For 15 crystals that contain oxygen, the volume per atom and density were calculated with MACE-MPA-0 in MACE 0.3.16, and the results are collected in the following table. No calculation enters the mean atomic mass, which is fixed by the formula of each crystal.

| crystal | structure | mean atomic mass (u) | volume per atom (Å³) | density (g/cm³) |
|---|---|---|---|---|
| LiLa3Au2O6 | C2/m | 76.1 | 19.2 | 6.58 |
| Ba2SnO4 | Pbam | 65.3 | 17.7 | 6.13 |
| Ga2PbO4 | Ama2 | 58.7 | 15.9 | 6.13 |
| ZrSnO3 | P4mm | 51.6 | 15.2 | 5.63 |
| CeAsO4 | I4_1/a | 46.5 | 13.3 | 5.82 |
| BaSrCaMgSi2O8 | P3m1 | 33.8 | 13.2 | 4.25 |
| KLiTaNbO6 | R3 | 41.6 | 13.2 | 5.24 |
| SrCaHfRuO6 | I-4 | 50.3 | 12.9 | 6.49 |
| Sc2Ge2O7 | C2/m | 31.6 | 12.9 | 4.08 |
| LaScRu2O6 | R3 | 48.2 | 12.4 | 6.47 |
| SrTiO3 | Amm2 | 36.7 | 12.4 | 4.93 |
| Sc2TiN2O2 | P-6m2 | 28.3 | 11.9 | 3.93 |
| HfZn2SnO6 | R3 | 52.4 | 11.9 | 7.30 |
| Li4ZrPbO6 | C2 | 35.2 | 10.9 | 5.36 |
| ZrSi3O8 | Cmmm | 25.3 | 9.2 | 4.55 |

Of all entries, the volume per atom of LiLa3Au2O6 is the largest, with 19.2 Å³. The volume per atom of ZrSi3O8 is the smallest, with 9.2 Å³. The mean atomic mass and the volume per atom are broadly related in the same sense, a higher mean atomic mass usually going with a larger volume per atom. The tendency does not hold for HfZn2SnO6 and BaSrCaMgSi2O8. Here HfZn2SnO6 has the higher mean atomic mass (52.4 u, against 33.8 u for BaSrCaMgSi2O8), but its volume per atom, 11.9 Å³, is smaller than the 13.2 Å³ found for BaSrCaMgSi2O8.